# Computed volume per atom and density of crystals of space group Pm-3n

We calculated volume per atom and density for 12 crystals of space group Pm-3n. The method was PBE, and the program was the unnamed code.

```
crystal  volume per atom (Å³)  density (g/cm³)
Ir                      15.11            21.12
Lu                      30.69             9.47
LiCl                    26.00             1.35
Y                       33.69             4.38
SiC                     12.81             2.60
Ga                      19.43             5.96
Te                      28.93             7.33
Cd                      23.23             8.04
Tl                      31.91            10.63
Cr                      11.70             7.38
Sn3C                    23.03             6.64
Na                      37.27             1.02
```

Knowing the volume per atom of a crystal here says little about its density. We obtain density from two quantities. One is the mean atomic mass in u. The other is the volume per atom in Å³. Their ratio, times 1.6605, gives the density in g/cm³. The density ranges from 1.02 g/cm³ for Na to 21.12 g/cm³ for Ir.

The volumes here come from PBE. They are usually slightly larger than measured, so the densities are slightly low.